### Calculated densities of crystals that contain niobium

Collected here are the densities of 6 crystals that contain niobium, as obtained from PET-MAD-S 1.6 calculations in UPET. No calculation is needed for the mean atomic mass, which is given by the formula.

| crystal | mean atomic mass (u) | density (g/cm³) |
|---|---|---|
| NbAuGeC (R3m) | 93.6 | 8.7 |
| HfTa4NbC6 (P3m1) | 88.9 | 13.0 |
| Hf3NbN4 (Cmmm) | 85.6 | 12.4 |
| HfNbP2 (P-6m2) | 83.3 | 8.1 |
| Y2ScNb (Pmm2) | 78.9 | 5.0 |
| Ti4NbRuC3N3 (Pm) | 38.6 | 6.3 |

Where the mean atomic mass is higher, the density is mostly higher too. An exception to the tendency is found in NbAuGeC and HfTa4NbC6, where the mean atomic mass is higher for NbAuGeC (93.6 u versus 88.9 u) while the density of NbAuGeC is lower (8.7 g/cm³ versus 13.0 g/cm³). Density equals mean atomic mass over volume per atom. For NbAuGeC, the volume per atom is 17.8 Å³, compared with 11.3 Å³ for HfTa4NbC6, and this outweighs the heavier atoms, so NbAuGeC is less dense. HfTa4NbC6 has the highest density in the table, 13.0 g/cm³, and Y2ScNb the lowest density, 5.0 g/cm³.